### Crystals of space group P-31m that contain lead: calculated formation energy, band gap, lattice parameter c and mean nearest-neighbour distance

The formation energy, band gap, lattice parameter c and mean nearest-neighbour distance of 8 crystals of space group P-31m that contain lead are tabulated below. I obtained them from calculations with r2SCAN, carried out in VASP 6.6.1.

```
crystal      formation energy (eV/atom)  band gap (eV)  c (Å)  mean nearest-neighbour distance (Å)
Zr10ZnCdPb6                     -0.3995            0.0  5.990                               2.9113
Zr10AlSnPb6                     -0.4680            0.0  5.978                               2.9261
Zr10AlGaPb6                     -0.4970            0.0  5.953                               2.8936
PbAs2O6                         -1.4462            2.9  5.524                               1.9211
PbSb2O6                         -1.6253            2.5  5.406                               2.0619
LiScPb2O6                       -1.8012            1.9  4.992                               2.0871
LiGaPb2O6                       -1.2867            0.0  4.701                               2.0540
LiAlPb2O6                       -1.5670            0.3  4.618                               2.0116
```

Of all entries, Zr10ZnCdPb6 shows the largest lattice parameter c (5.990 Å), while LiAlPb2O6 shows the smallest lattice parameter c (4.618 Å). In general, a larger lattice parameter c goes with a higher formation energy in this set, with some exceptions. I find that PbSb2O6 and LiGaPb2O6 break the tendency. PbSb2O6 has the larger lattice parameter c (5.406 Å to 4.701 Å), while its formation energy, -1.6253 eV/atom, is lower than that of LiGaPb2O6, -1.2867 eV/atom. Mean lattice parameter c: 4.770 Å for the 3 crystals that contain lithium, 5.770 Å for the others.